All band gap, electron affinity and ionisation energy values for the 7 films with (101) faces below were calculated in VASP 6.6.1 at the PBE level. Before these calculations, all structures were relaxed with PBEsol.

| crystal | crystal structure | film | band gap (eV) | electron affinity (eV) | ionisation energy (eV) |
|---|---|---|---|---|---|
| BaSrCl4(101) | P4/mmm | 8.2 Å | 5.23 | 1.82 | 7.05 |
| HfO2(101) | P4_2/nmc | 8.8 Å | 4.24 | 2.51 | 6.75 |
| ZrO2(101) | P4_2/nmc | 5.9 Å | 3.66 | 2.94 | 6.60 |
| Bi2TeO2(101) | I4/mmm | 7.6 Å | 0.99 | 3.08 | 4.07 |
| Si2Sn(101) | I4_1/amd | 4.0 Å, H-capped | 1.18 | 3.53 | 4.71 |
| BaZn2As2(101) | – | 12 Å, As at the surface | 0.40 | 3.99 | 4.39 |
| GeO2(101) | rutile | 9.7 Å | 1.58 | 5.83 | 7.41 |

- In general, a larger electron affinity goes along with a smaller band gap in this set.
- The tendency does not hold for every pair. GeO2(101) has the larger electron affinity (5.83 eV against 3.08 eV for Bi2TeO2(101)), yet its band gap of 1.58 eV is larger than that of Bi2TeO2(101), at 0.99 eV.
- Of all the crystals in the table, GeO2(101) shows the largest electron affinity (5.83 eV) and BaSrCl4(101) the smallest (1.82 eV).